Crystals of two elements: densities of states near the Fermi level

Calculated densities of states near the Fermi level are tabulated for 11 crystals of two elements. Calculations were done with MS2 in GPAW 26.7.0. No calculation was needed for the mean atomic mass, which follows directly from the formula.

\begin{tabular}{lrr}
\hline
crystal & DOS within 0.2 eV of the Fermi level (states/eV per atom) & mean atomic mass (u) \\
\hline
LuN (rock salt) & 0.03 & 94.5 \\
Ge3Pb (P-4m2) & 0.08 & 106.3 \\
NbN (WC type) & 0.09 & 53.5 \\
RuSi (CsCl type) & 0.14 & 64.6 \\
LaSb (rock salt) & 0.14 & 130.3 \\
Cu2Au (CdI2 type) & 0.30 & 108.0 \\
AlCo (CsCl type) & 0.32 & 43.0 \\
Rh2As (antifluorite) & 0.34 & 93.6 \\
AlAs (rock salt) & 0.37 & 51.0 \\
CaC6 (Pm-3m) & 0.51 & 16.0 \\
LiO (P6\_3/mmc) & 1.08 & 11.5 \\
\hline
\end{tabular}

A higher density of states near the Fermi level mostly goes with a lower mean atomic mass here. Against this trend, the mean atomic mass of LaSb (130.3 u) is higher than that of LuN (94.5 u), even though the density of states near the Fermi level of LaSb (0.14 states/eV per atom) is higher than that of LuN (0.03 states/eV per atom). The tendency is also broken by Cu2Au and NbN. The density of states near the Fermi level of Cu2Au is higher than that of NbN (0.30 states/eV per atom compared with 0.09 states/eV per atom), yet Cu2Au shows a higher mean atomic mass (108.0 u compared with 53.5 u). The highest density of states near the Fermi level is found for LiO (1.08 states/eV per atom), the lowest for LuN (0.03 states/eV per atom).